For 10 crystals that contain iron we calculated the net spin moments per atom with LDA in SIESTA, and the results are in the table below. We relaxed the structures with PBEsol first and then ran the calculations on them. Unlike the other columns, the mean atomic mass needs no calculation beyond the formula.

| crystal | structure | net moment per atom (μB) | mean atomic mass (u) |
|---|---|---|---|
| Fe3Ag | Cu3Au type | 1.9 | 69 |
| Fe2CoNi | Imm2 | 1.6 | 57 |
| MnFe | CsCl type | 1.5 | 55 |
| Mn3Fe3Ge2 | P-6m2 | 1.2 | 60 |
| MnFeNi9Pd | Amm2 | 0.9 | 62 |
| KFeCl3 | Pnma | 0.8 | 40 |
| FeSnPb2O6 | P4/mmm | 0.3 | 68 |
| FeNi3B2 | Fmm2 | 0.3 | 42 |
| RbFeH4 | P4/mmm | 0.0 | 24 |
| FeBO3 | R-3c | 0.0 | 23 |

On the whole, the net spin moment per atom and the mean atomic mass go up together: a larger net spin moment per atom tends to come with a higher mean atomic mass. MnFe and FeSnPb2O6 go the other way. Although the net spin moment per atom of MnFe (1.5 μB) is larger than that of FeSnPb2O6 (0.3 μB), the mean atomic mass of MnFe (55 u) is lower than that of FeSnPb2O6 (68 u).